Using CP2K 2026.2 with PBE, the maximum zone-centre phonon frequency without LO shift, minimum optical phonon frequency and mean nearest-neighbour distance were calculated for 10 crystals of four elements, and the results are collected in the table below.

| crystal | structure | max. phonon at Γ, no LO shift (cm⁻¹) | min. optical phonon at Γ (cm⁻¹) | mean nearest-neighbour distance (Å) |
|---|---|---|---|---|
| LiGaCdPt | F-43m | 308.75 | 112 | 2.767 |
| Ni3PtSiGe3 | Pm | 383.36 | 90 | 2.375 |
| LaYSi2O7 | C2 | 945.16 | 64 | 1.767 |
| YAlIn2N4 | P3m1 | 737.40 | 60 | 2.091 |
| La2AlGaO6 | R-3 | 697.21 | 11 | 2.041 |
| GaInTeSe | Fmmm | 255.54 | -32 | 2.743 |
| Ba2TiPbO6 | P4mm | 684.37 | -48 | 2.168 |
| AlGaHg2O4 | P-3m1 | 574.96 | -86 | 2.093 |
| Cs2Ge2I3Br3 | Pmmm | 120.77 | -139 | 3.120 |
| ReMoTe2C2 | P2/m | 812.51 | -366 | 2.267 |

The maximum zone-centre phonon frequency without LO shift and the mean nearest-neighbour distance tend to move in opposite directions, so a higher maximum zone-centre phonon frequency without LO shift usually comes with a smaller mean nearest-neighbour distance. An exception is ReMoTe2C2: its maximum zone-centre phonon frequency without LO shift is higher than that of La2AlGaO6 (812.51 cm⁻¹ against 697.21 cm⁻¹), yet its mean nearest-neighbour distance is larger (2.267 Å against 2.041 Å). In the table of phonon frequencies, a negative value stands for an imaginary frequency. An imaginary frequency means that the structure is not stable in this form.